**Calculated ionisation energy and electron affinity of sheets that contain selenium**

The table below lists the ionisation energy and electron affinity of 19 sheets that contain selenium, which I calculated with HSE06@PBE in GPAW 26.7.0. The crystal structures had been relaxed beforehand with a different method, rev-vdW-DF2.

```
crystal	form	ionisation energy (eV)	electron affinity (eV)
PdSeO3	single layer	6.33	3.75
PtSnSe4	single layer	6.02	4.22
ZrSe2	3 layers	5.97	4.81
SnAsSe3	single layer	5.55	4.55
Sb2Se3	single layer	5.54	4.16
MoSe2	turned 180°, Se over Se	5.46	3.52
Ge2Sb2Se5	single layer	5.42	4.54
WSe2	3 layers	5.09	3.45
Sb4Te5Se	single layer	5.07	4.11
GeSnSeS	single layer	5.03	3.56
Sb4Te3Se3	2 layers	5.01	4.46
GeSnSe2	single layer	4.99	3.76
GeSnTeSe	2 layers	4.82	3.76
GeSe	2 layers	4.79	3.33
PbSe	3 layers	4.77	3.34
SnSe	3 layers	4.64	3.44
Ge4TeSe3	single layer	4.57	3.25
Sn2TeSe	single layer	4.30	3.31
Sn4TeSe2S	2 layers	4.17	3.51
```

If I compare two crystals from the table, the one with the higher ionisation energy more often than not has the larger electron affinity. I would point to PdSeO3 and Ge2Sb2Se5 as a case that goes against this. Although PdSeO3 has the higher ionisation energy (6.33 eV, compared with 5.42 eV), its electron affinity (3.75 eV) is smaller than that of Ge2Sb2Se5 (4.54 eV). Here is another case that does not fit. Compared with Sb4Te3Se3, MoSe2 has the higher ionisation energy, 5.46 eV against 5.01 eV, and still its electron affinity is smaller: 3.52 eV as opposed to 4.46 eV. At one end of the range in ionisation energy stands PdSeO3 with 6.33 eV, at the other Sn4TeSe2S with 4.17 eV.